Density, volume per atom and formation energy in a set of crystals of space group Imm2

The following table covers 8 crystals of space group Imm2. Their density, volume per atom and formation energy are not measured values but results of SevenNet-l3i5 calculations that I carried out with SevenNet 0.13.0. I obtained the mean atomic mass from the formula, not from the calculations.

```
crystal        mean atomic mass (u)  density (g/cm³)  volume per atom (Å³)  formation energy (eV/atom)
HfSi2SnO8                        40              6.4                 10.36                       −2.45
Ti3SiO4                          29              4.6                 10.62                       −2.11
Zn3Cd2O5                         50              5.9                 14.09                       −1.25
Mg4Cr4P4BrCl3                    38              2.7                 23.63                       −0.45
Ba2Si3Ge                         72              4.5                 26.58                       −0.40
Al2Ga2InSb5                      92              4.9                 31.21                       −0.14
NaLiC2                           13              1.4                 15.51                        0.11
Si2Sn                            58              3.8                 25.34                        0.16
```

The table shows a general trend of higher formation energies in crystals with larger volumes per atom. The tendency does not hold for Ba2Si3Ge and NaLiC2. The volume per atom is 26.58 Å³ for Ba2Si3Ge and 15.51 Å³ for NaLiC2, so it is larger for Ba2Si3Ge, whereas the formation energy of Ba2Si3Ge (−0.40 eV/atom) is lower than that of NaLiC2 (0.11 eV/atom). The mean formation energy is −1.94 eV/atom for the 3 crystals that contain oxygen and −0.14 eV/atom for the others.